### Crystals of space group P6_3/mmc that contain tin compared by volume per atom and elastic constant C13

The volume per atom and elastic constant C13 of 8 crystals of space group P6_3/mmc that contain tin were calculated with PBEsol in VASP 6.6.1 and are gathered in the table that follows.

| crystal | volume per atom (Å³) | C13 (GPa) |
|---|---|---|
| V2SnC | 13.16 | 126.83 |
| Ni2Sn | 13.46 | 79.66 |
| Ti2Sn | 17.68 | 46.73 |
| LiAuSn | 18.92 | 37.65 |
| Li2MgSn | 21.26 | 0.33 |
| SiSn | 26.80 | 28.42 |
| SrAlSn | 27.69 | 25.36 |
| SrInSn | 30.37 | 23.37 |

No crystal here exceeds SrInSn in volume per atom, and none falls below V2SnC, whose value of 13.16 Å³ compares with 30.37 Å³ for SrInSn. Sorting the table by volume per atom shows the elastic constant C13 changing in the opposite direction in most cases, if not in all. Among the crystals that break the pattern are SrAlSn and Li2MgSn, where a larger volume per atom for SrAlSn (27.69 Å³ against 21.26 Å³) goes with a higher elastic constant C13 (25.36 GPa against 0.33 GPa).